**Calculated density and volume per atom for crystals of space group P-6m2 that contain oxygen**

We calculated the density and volume per atom of 11 crystals of space group P-6m2 that contain oxygen with PBE, using VASP. The results are summarized in the table. The column for mean atomic mass needs no calculation, since the formula determines it.

| crystal | mean atomic mass (u) | density (g/cm³) | volume per atom (Å³) |
|---|---|---|---|
| B3O7 | 14 | 2.2 | 11.05 |
| MgBe2SeO2 | 26 | 3.2 | 13.06 |
| MgZn4O | 50 | 5.3 | 15.83 |
| Cd2TeO3 | 67 | 6.7 | 16.45 |
| Ga2Cd3O | 82 | 7.1 | 19.25 |
| CuSnO | 66 | 5.5 | 20.04 |
| Sn3TeO2 | 86 | 6.6 | 21.67 |
| Bi2Te2O3 | 103 | 7.3 | 23.34 |
| Hg2O | 139 | 9.4 | 24.51 |
| SrHfO | 94 | 6.1 | 25.77 |
| SnPb2O3 | 97 | 5.1 | 31.41 |

On the whole, the density and the mean atomic mass rise together: a higher density mostly goes with a higher mean atomic mass. Compare Cd2TeO3 with SnPb2O3: the density is 6.7 g/cm³ for Cd2TeO3 and 5.1 g/cm³ for SnPb2O3, so Cd2TeO3 has the higher density. Its mean atomic mass, however, is lower, 67 u against 97 u. Although the atoms of SnPb2O3 are heavier than those of Cd2TeO3, SnPb2O3 is less dense. Its volume per atom of 31.41 Å³, compared with 16.45 Å³, more than offsets the extra mass. The density is highest for Hg2O and lowest for B3O7, with values of 9.4 g/cm³ and 2.2 g/cm³.